## Computed formation energy, volume per atom and bulk modulus for crystals that contain antimony

For 12 crystals that contain antimony, the table lists formation energy, volume per atom and bulk modulus. These are calculated values, obtained with PBEsol in VASP. Unlike the other values, the mean atomic mass does not depend on the calculations, only on the formula.

```
crystal       structure  formation energy (eV/atom)  mean atomic mass (u)  volume per atom (Å³)  bulk modulus (GPa)
Al2SbP           P4/mmm                     -0.0087                    52                 19.79               82.12
AlGa3SbP3          P3m1                     -0.2621                    56                 22.19               71.32
Al3GaSbAs2P          Pm                     -0.3279                    57                 23.64               69.26
Mg6Sb3As             Cm                     -0.4153                    59                 24.65               46.78
Al2In2SbAs2P       Amm2                     -0.2257                    73                 26.24               60.76
Ga6Sb3As2P           Pm                     -0.1889                    80                 25.06               60.06
In3SbAsP           Imm2                     -0.1242                    95                 29.27               53.40
Al2Ga2BiSb3        Pmm2                     -0.0553                    96                 29.63               49.04
AlGa2InSb4        P-42m                     -0.0918                    96                 30.19               48.75
In4SbAs3           Amm2                     -0.1454                   101                 29.83               51.42
GaIn3Sb2As2        Pmm2                     -0.1188                   101                 29.83               50.18
Ta6SnSb            Pm-3                     -0.1150                   166                 18.12              198.97
```

Broadly, the larger the volume per atom, the lower the bulk modulus, though the rule is not strict. In4SbAs3 has a larger volume per atom than Mg6Sb3As (29.83 Å³ against 24.65 Å³), but its bulk modulus, 51.42 GPa, is higher than that of Mg6Sb3As, 46.78 GPa.

The mean volume per atom is 29.07 Å³ for the 5 crystals that contain indium and 23.30 Å³ for all the others. Of all the crystals here, AlGa2InSb4 has the largest volume per atom (30.19 Å³) and Ta6SnSb the smallest (18.12 Å³).